We compute the minimum optical phonon frequency and mean nearest-neighbour distance of 10 crystals of three elements with GFN1-xTB, using tblite, and collect the results in the table below. The mean atomic mass column reflects the composition only and is not a result of the calculations.

| crystal | min. optical phonon at Γ (cm⁻¹) | mean atomic mass (u) | mean nearest-neighbour distance (Å) |
|---|---|---|---|
| Si5PbC6 (P31m) | 140 | 35 | 1.951 |
| Al5SbP4 (Imm2) | 40 | 38 | 2.388 |
| CuAgCl2 (P3m1) | 41 | 61 | 2.429 |
| TaSi3Ge4 (P-43m) | 43 | 69 | 2.447 |
| Ga3AlAs4 (P-43m) | 56 | 67 | 2.453 |
| LiMo3S6 (P-3m1) | 29 | 49 | 2.453 |
| Si5Ge7Sn2 (Imm2) | 21 | 63 | 2.466 |
| Ga4InAs5 (Imm2) | 35 | 77 | 2.483 |
| Si5Ge4Sn3 (P3m1) | 22 | 66 | 2.490 |
| SiGe2Sn3 (Cm) | 22 | 88 | 2.527 |

The mean nearest-neighbour distance and the minimum optical phonon frequency run in opposite directions: where the mean nearest-neighbour distance is larger, the minimum optical phonon frequency is usually lower. Compared with Al5SbP4, Ga3AlAs4 has a larger mean nearest-neighbour distance (2.453 Å against 2.388 Å), yet a higher minimum optical phonon frequency (56 cm⁻¹ against 40 cm⁻¹), contrary to the trend. With 140 cm⁻¹, Si5PbC6 reaches the highest minimum optical phonon frequency of the set. Si5Ge7Sn2 marks the other end with 21 cm⁻¹.